### Crystals that contain silicon, computed effective hole mass, shear modulus, refractive index and Debye temperature

For 8 crystals that contain silicon, the effective hole mass, shear modulus, refractive index and Debye temperature were calculated with PBEsol using the unnamed plane-wave code. The results are collected in the following table.

```
crystal            hole mass (mₑ)  shear modulus (GPa)  long-wavelength refractive index  elastic Debye temperature (K)
Zr2Si3GeO12 (P2)             2.58                   26                             1.717                         376.78
CaCdSi2O6 (C2/c)             2.22                   39                             1.815                         445.71
SiO2 (Pbcn)                  1.03                  221                             1.885                        1191.07
Th2SiGeO8 (I-4m2)            1.38                   56                             1.976                         397.34
ZnSiO3 (Imm2)                0.97                   93                             2.028                         671.43
Si4SnC5 (I-4)                0.48                  160                             2.793                         893.01
SiSnC2 (P3m1)                0.51                  117                             2.888                         649.85
MgCdSi2P4 (I-4)              0.34                   36                             3.154                         409.51
```

The largest effective hole mass in the table belongs to Zr2Si3GeO12, at 2.58 mₑ. The smallest belongs to MgCdSi2P4, at 0.34 mₑ. There is a general tendency for the effective hole mass to be smaller in crystals whose refractive index is higher.

The tendency does not hold for Th2SiGeO8 and SiO2. Although the refractive index of Th2SiGeO8 is higher (1.976, compared with 1.885), its effective hole mass of 1.38 mₑ is larger than the 1.03 mₑ of SiO2. The mean effective hole mass is 1.64 mₑ among the 5 crystals that contain oxygen and 0.44 mₑ among those that do not.